# Data set: lattice parameter a and effective electron mass of crystals of space group Cmmm

The data set covers 9 crystals of space group Cmmm. For each of them the lattice parameter a and effective electron mass were calculated in VASP with LDA, and the results are listed in the table.

| crystal | a (Å) | electron mass (mₑ) |
|---|---|---|
| HfTi2Pb3O9 | 5.5856 | 0.682 |
| ZrTi3O8 | 6.5038 | 0.933 |
| GeTeO4 | 6.7053 | 0.843 |
| MgZnF4 | 6.4847 | 0.502 |
| Ti2SnPb3O9 | 5.5742 | 1.158 |
| LiLa4AuO8 | 5.3073 | 0.539 |
| LiLa4CuO8 | 5.1769 | 2.883 |
| LiLa4AgO8 | 5.3000 | 2.751 |
| TiPbO4 | 6.7391 | 0.290 |

A larger lattice parameter a mostly goes together with a smaller effective electron mass in this set, with some exceptions. Set against LiLa4AuO8, ZrTi3O8 breaks the pattern: with 6.5038 Å its lattice parameter a is larger than the 5.3073 Å of LiLa4AuO8, but with 0.933 mₑ its effective electron mass is larger than the 0.539 mₑ of LiLa4AuO8.

Taken together, the 3 crystals in the table that contain lanthanum reach a mean effective electron mass of 2.058 mₑ, while the others average 0.735 mₑ. Of all entries, LiLa4CuO8 has the largest effective electron mass, at 2.883 mₑ, while TiPbO4 has the smallest effective electron mass, at 0.290 mₑ. A close match in lattice parameter a does not imply a close match in effective electron mass, as the comparison of LiLa4AuO8 and LiLa4AgO8 shows: their lattice parameters a are 5.3073 Å and 5.3000 Å, their effective electron masses 0.539 mₑ and 2.751 mₑ.